Let's start with the table. It has 11 crystals that contain niobium, and the phonon-limited resistivity at 300 K, volume per atom and electron mean free path at 300 K for each come from calculations with PBEsol in the unnamed code.

```
crystal           resistivity from phonons at 300 K (μΩ cm)  volume per atom (Å³)  electron mean free path at 300 K (nm)
NbN (Cm)                                                 68                 11.68                                   3.73
Nb4MoCN4 (P3m1)                                          37                 10.61                                   7.34
NbCu2Ir (P4/mmm)                                         32                 13.71                                   2.47
Nb2MoCN2 (P3m1)                                          31                 10.48                                  10.22
NbW2CN2 (P3m1)                                           25                 10.36                                   6.27
NbP (WC type)                                            25                 15.59                                  17.97
Ta3NbC4 (Cmmm)                                           18                 10.96                                   4.47
NbAl2Ru3 (P-3m1)                                         17                 13.98                                   9.58
TiNbSi4 (F222)                                           11                 14.10                                  20.02
NbMo (Cmmm)                                               5                 16.28                                  14.47
TaNb2W5 (I4/mmm)                                          4                 16.27                                  22.77
```

There's a tendency here in the other direction. Where the volume per atom is larger, the phonon-limited resistivity at 300 K is usually lower. Not every crystal fits, though. NbN has a volume per atom of 11.68 Å³ against 10.36 Å³ for NbW2CN2, but its phonon-limited resistivity at 300 K, at 68 μΩ cm, is higher than the 25 μΩ cm of NbW2CN2. For volume per atom, the two ends are NbMo at 16.28 Å³ and NbW2CN2 at 10.36 Å³.